Calculated values of densities of states near the Fermi level for 8 crystals of space group P4/mmm follow. Method: PBEsol+D3(BJ). Program: GPAW. All calculations use structures relaxed earlier with r2SCAN. Mean atomic mass is derived from composition and is not a calculated result.

| crystal | DOS within 0.2 eV of the Fermi level (states/eV per atom) | mean atomic mass (u) |
|---|---|---|
| NaLaPb2O6 | 0.206 | 67.23 |
| InAu | 0.276 | 155.89 |
| MgZnCu6 | 0.289 | 58.87 |
| Cd2Cu2N | 0.369 | 73.18 |
| CaSnPb2 | 0.375 | 143.30 |
| AuSn | 0.448 | 157.84 |
| CaSnBi2 | 0.554 | 144.19 |
| BiSb | 0.575 | 165.37 |

Density of states near the Fermi level and mean atomic mass tend to rise together: a higher density of states near the Fermi level mostly means a higher mean atomic mass. Cd2Cu2N is an exception: its density of states near the Fermi level is higher than that of InAu (0.369 states/eV per atom against 0.276 states/eV per atom), yet its mean atomic mass is lower (73.18 u against 155.89 u).